The table below covers 8 crystals of the NiAs type. The lattice parameter b and formation energy in it were calculated with PBEsol, using VASP.

```
crystal  b (Å)  formation energy (eV/atom)
ZrGe      6.51                     -0.6138
MnSb      6.91                     -0.0017
TiTe      6.26                     -0.6893
ZnTe      6.94                     -0.1422
HfSi      6.37                     -0.4612
CoTe      6.67                     -0.1298
ZrSi      6.39                     -0.5251
NiSb      6.78                     -0.3200
```

If you sort by lattice parameter b, you'll see that the formation energy mostly goes up along with it, so a larger lattice parameter b tends to come with a higher formation energy. Not every crystal fits, though. ZrGe has a lattice parameter b of 6.51 Å against 6.37 Å for HfSi, but its formation energy, at -0.6138 eV/atom, is lower than the -0.4612 eV/atom of HfSi. The formation energy spans from -0.6893 eV/atom for TiTe up to -0.0017 eV/atom for MnSb.